## Table of bulk modulus and lattice parameter a for crystals of space group Aem2 that contain sulfur

The following table gives calculated values for 6 crystals of space group Aem2 that contain sulfur: the bulk modulus and lattice parameter a, obtained with MACE-MPA-0 in MACE. Of the listed quantities, the mean atomic mass is the one that does not depend on the calculations, since the formula determines it.

| crystal | bulk modulus (GPa) | a (Å) | mean atomic mass (u) |
|---|---|---|---|
| La2TeSO2 | 83 | 6.084 | 78 |
| Zn2GaAgS4 | 65 | 7.820 | 55 |
| CuInS2 | 59 | 7.905 | 61 |
| MgAg2SiS4 | 54 | 8.096 | 50 |
| ZnAg2SnS4 | 50 | 8.280 | 66 |
| CsErSe3S | 38 | 9.070 | 95 |

No crystal in the table has a bulk modulus above that of La2TeSO2, which is 83 GPa, and none has one below that of CsErSe3S, which is 38 GPa. Arranging the crystals by bulk modulus gives precisely the opposite sequence to arranging them by lattice parameter a.

Some of these crystals exist only on paper, and calculations like these do not show which of them can be made.